## Density and mean nearest-neighbour distance of crystals of space group I4mm that contain oxygen

For 8 crystals of space group I4mm that contain oxygen, the density and mean nearest-neighbour distance were calculated with PET-MAD-S 1.6+D3(BJ) using UPET 0.3.1. The results are collected in the following table. Mean atomic masses are also listed. They follow from the formula of each crystal rather than from the calculations.

```
crystal    mean atomic mass (u)  density (g/cm³)  mean nearest-neighbour distance (Å)
TiWO5                      44.5             4.32                               1.8393
TaVO5                      44.6             4.40                               1.7945
TaNbO5                     50.6             4.49                               1.9014
TaSbO5                     54.7             4.99                               1.8936
Ca3TaBiO7                  51.8             5.44                               2.0869
BaSrTi2O6                  41.7             5.63                               2.0809
Ti2SnPbO6                  51.8             6.66                               1.9629
ZrTiPb2O6                  64.9             8.07                               2.0464
```

Among the entries, Ca3TaBiO7 has the largest mean nearest-neighbour distance, at 2.0869 Å, and TaVO5 has the smallest mean nearest-neighbour distance, at 1.7945 Å. Crystals with a higher density tend to have a larger mean nearest-neighbour distance as well, although the relation is not strict. A counterexample is provided by Ti2SnPbO6 and Ca3TaBiO7. The former has the higher density, 6.66 g/cm³ as opposed to 5.44 g/cm³, but the smaller mean nearest-neighbour distance, 1.9629 Å as opposed to 2.0869 Å.